This table lists 7 crystals of space group P3m1. For each one it gives the formation energy, Young's modulus and elastic constant C12. All values were calculated with MACE-MPA-0 in MACE.

| crystal | formation energy (eV/atom) | Young's modulus (GPa) | C12 (GPa) |
|---|---|---|---|
| Zn3HgSe2S2 | -0.5851 | 63 | 44.5 |
| Ge7Pb | 0.1030 | 75 | 42.4 |
| TiTa4NbC2N4 | -0.8252 | 265 | 235.6 |
| HfTa3As2C2 | -0.3947 | 227 | 163.4 |
| Sc4AlGaAs6 | -0.7045 | 38 | 46.6 |
| AlGa3Sb3As | -0.1925 | 68 | 37.8 |
| LaGd3O6 | -3.5791 | 72 | 131.2 |

Now compare the elastic constant C12 with the formation energy. A higher elastic constant C12 mostly comes with a lower formation energy. The trend isn't perfect. Compare HfTa3As2C2 with Sc4AlGaAs6. Elastic constant C12: 163.4 GPa and 46.6 GPa. Formation energy: -0.3947 eV/atom and -0.7045 eV/atom. So HfTa3As2C2 has the higher elastic constant C12, but its formation energy is higher. Which crystal has the highest formation energy? That's Ge7Pb, at 0.1030 eV/atom. The lowest belongs to LaGd3O6, at -3.5791 eV/atom. One thing to keep in mind. These calculations do not tell us whether every one of these crystals can be made. Some exist only on paper.